Minimum direct gap, effective electron mass and lattice parameter a of crystals of space group F-43m

This table records the calculated minimum direct gap, effective electron mass and lattice parameter a for 8 crystals of space group F-43m. All calculations were done with TPSS in VASP 6.6.1.

```
crystal	minimum direct gap (eV)	electron mass (mₑ)	a (Å)
LaTiAlSnO6	2.114	1.423	7.71
BaSrHfTiO6	2.553	0.646	8.12
BaCaZrTiO6	2.490	0.614	8.11
SrCaZrTiO6	2.527	0.608	8.04
CsRbAgBiCl6	2.883	0.379	10.89
CsRbAgSbCl6	2.460	0.363	10.78
CsRbAgAsCl6	2.406	0.351	10.48
BaSrHfSnO6	4.028	0.343	8.27
```

On the whole, the lattice parameter a was smaller where the effective electron mass was larger, although the tendency was not strict. CsRbAgBiCl6 did not follow this tendency. Its effective electron mass was larger than that of BaSrHfSnO6 (0.379 mₑ against 0.343 mₑ), yet its lattice parameter a was larger, at 10.89 Å against 8.27 Å. The largest effective electron mass in the table was found for LaTiAlSnO6 (1.423 mₑ), the smallest effective electron mass for BaSrHfSnO6 (0.343 mₑ).